The table lists the band gap and mean nearest-neighbour distance of 14 sheets that contain arsenic, as calculated with PBEsol in VASP.

| crystal | band gap (eV) | mean nearest-neighbour distance (Å) |
|---|---|---|
| As4TeSe5 | 1.24 | 2.43 |
| As4Te3Se3 | 0.99 | 2.48 |
| Sb2As2Te5Se | 0.30 | 2.82 |
| CrAsS4 | 0.00 | 2.23 |
| TaVAs2Br2 | 0.00 | 2.52 |
| TaAsBr | 0.00 | 2.59 |
| MgCuAsBr | 0.00 | 2.46 |
| Fe2AsCl | 0.00 | 2.40 |
| CrAsSe4 | 0.00 | 2.47 |
| ZnCuAsBr | 0.00 | 2.40 |
| CdCuAsBr | 0.00 | 2.50 |
| NbAsTe4 | 0.00 | 2.72 |
| VAsBr | 0.00 | 2.49 |
| NbAsBr | 0.00 | 2.59 |

No consistent tendency links the mean nearest-neighbour distance to the band gap among the listed crystals. At the top of the range in mean nearest-neighbour distance stands Sb2As2Te5Se with 2.82 Å. At the bottom stands CrAsS4 with 2.23 Å.